# A survey of surface energy, density of states near the Fermi level, band gap and work function in films with (100) faces that contain oxygen

For 8 films with (100) faces that contain oxygen, the surface energy, density of states near the Fermi level, band gap and work function were calculated with r2SCAN, using GPAW 26.7.0. The results are collected in the table that follows.

```
crystal,crystal structure,film,surface energy (J/m²),DOS within 0.2 eV of the Fermi level (states/eV per atom),band gap (eV),work function (eV)
IrRuO4(100),P-42_1m,4.5 Å,2.026,0.79,0.0,5.919
RuO2(100),rutile,4.5 Å,1.725,0.84,0.0,5.511
TiWO4(100),Pmn2_1,7.1 Å,1.541,0.39,0.0,3.546
NbO2(100),C2/m,12.2 Å,1.541,0.41,0.0,2.744
TiRuO4(100),P-42_1m,9.3 Å,1.379,0.60,0.0,6.475
RuWO4(100),Cmmm,6.8 Å,1.376,0.75,0.0,5.843
HfNbO4(100),P-42_1m,4.8 Å,1.214,0.38,0.0,3.724
TiNbO4(100),I-4m2,7.8 Å,0.784,0.26,0.0,3.669
```

Read row by row, the table suggests that the surface energy mostly follows the density of states near the Fermi level upward. One departure from the rule concerns RuWO4(100) and TiWO4(100). Although RuWO4(100) has the higher density of states near the Fermi level (0.75 states/eV per atom, compared with 0.39 states/eV per atom), its surface energy of 1.376 J/m² is lower than the 1.541 J/m² of TiWO4(100). For the 3 members of the table that contain niobium, the mean surface energy comes to 1.180 J/m². The other crystals reach a mean of 1.609 J/m². Of all the entries, IrRuO4(100) shows the highest surface energy and TiNbO4(100) the lowest: 2.026 J/m² against 0.784 J/m².